Tin vacancies: defect formation energy, maximum shift of a host atom and outward shift of the neighbours

This table lists 11 tin vacancies. For each one it gives the defect formation energy, maximum shift of a host atom and outward shift of the neighbours. All values were calculated with PET-OMAD-S in UPET.

```json
[
  {"crystal": "Ge2Sn", "crystal structure": "P3m1", "defect": "Sn vacancy (site 2 of 2), cell of 23 atoms", "defect formation energy (eV)": 1.61, "max. shift of a host atom (Å)": 2.28, "mean outward shift of neighbours (Å)": -0.742},
  {"crystal": "Sn", "crystal structure": "diamond", "defect": "Sn vacancy, cell of 31 atoms", "defect formation energy (eV)": 1.51, "max. shift of a host atom (Å)": 0.65, "mean outward shift of neighbours (Å)": -0.651},
  {"crystal": "SiGe2Sn", "crystal structure": "P3m1", "defect": "Sn vacancy, cell of 35 atoms", "defect formation energy (eV)": 2.45, "max. shift of a host atom (Å)": 0.71, "mean outward shift of neighbours (Å)": -0.609},
  {"crystal": "SiSn7", "crystal structure": "P3m1", "defect": "Sn vacancy (site 6 of 7), cell of 31 atoms", "defect formation energy (eV)": 1.59, "max. shift of a host atom (Å)": 0.61, "mean outward shift of neighbours (Å)": -0.545},
  {"crystal": "TaSiSnC", "crystal structure": "Pmm2", "defect": "Sn vacancy, cell of 31 atoms", "defect formation energy (eV)": 0.34, "max. shift of a host atom (Å)": 1.46, "mean outward shift of neighbours (Å)": -0.506},
  {"crystal": "Sn4TeS7", "crystal structure": "–", "defect": "Sn vacancy (next to 6 S), sheet, cell of 35 atoms", "defect formation energy (eV)": 3.75, "max. shift of a host atom (Å)": 0.86, "mean outward shift of neighbours (Å)": -0.292},
  {"crystal": "GaSnTe2", "crystal structure": "P4/mmm", "defect": "Sn vacancy, cell of 31 atoms", "defect formation energy (eV)": 0.83, "max. shift of a host atom (Å)": 0.06, "mean outward shift of neighbours (Å)": -0.046},
  {"crystal": "GeSn4Te4Se", "crystal structure": "R3m", "defect": "Sn vacancy (site 3 of 4), cell of 29 atoms", "defect formation energy (eV)": 0.62, "max. shift of a host atom (Å)": 0.15, "mean outward shift of neighbours (Å)": -0.036},
  {"crystal": "Li4Mg2SnPb", "crystal structure": "R-3m", "defect": "Sn vacancy, cell of 31 atoms", "defect formation energy (eV)": 1.94, "max. shift of a host atom (Å)": 0.11, "mean outward shift of neighbours (Å)": -0.034},
  {"crystal": "Sn4As3", "crystal structure": "R-3m", "defect": "Sn vacancy (3-fold site), cell of 27 atoms", "defect formation energy (eV)": 1.06, "max. shift of a host atom (Å)": 0.33, "mean outward shift of neighbours (Å)": 0.021},
  {"crystal": "SnGeSiC", "crystal structure": "P3m1", "defect": "Sn vacancy, cell of 35 atoms", "defect formation energy (eV)": 4.13, "max. shift of a host atom (Å)": 0.46, "mean outward shift of neighbours (Å)": 0.329}
]
```

The defect formation energy runs from 0.34 eV for the Sn vacancy in TaSiSnC up to 4.13 eV for the Sn vacancy in SnGeSiC. What about the defect formation energy and the maximum shift of a host atom? In this table I don't see a clear link between them.

These are neutral defects. Any atom added or removed comes from or goes to the pure element.